## The band gaps of crystals of space group P3m1

Using LDA in GPAW, we calculated the band gaps of 8 crystals of space group P3m1, and the results are collected in the table below. Each structure had first been relaxed with HSE06, a separate method from that used for the calculations themselves. The mean atomic mass needs no calculation of this kind, as it follows from the formula alone.

```
crystal,mean atomic mass (u),band gap (eV)
SiC,20.05,1.9
GaAlP2,39.66,1.5
Zn2BeTeSe2,70.89,1.1
GaAlAs2,61.64,0.7
ZnSnPbSe3,104.70,0.6
RbGaSbH,69.49,0.5
GaAlSb2,85.06,0.2
Mg2HgAs2,79.81,0.0
```

- A larger band gap tends to go with a lower mean atomic mass in this table.
- One pair that breaks the pattern is ZnSnPbSe3 and Mg2HgAs2. Although ZnSnPbSe3 has a larger band gap (0.6 eV, compared with 0.0 eV for Mg2HgAs2), its mean atomic mass is higher (104.70 u, compared with 79.81 u).
- Where only one element changes, going down a group of the periodic table, the band gap drops each time (GaAlP2 1.5 eV, GaAlAs2 0.7 eV, GaAlSb2 0.2 eV).
- No crystal in the table has a band gap above that of SiC, which comes to 1.9 eV, and none falls below that of Mg2HgAs2, at 0.0 eV.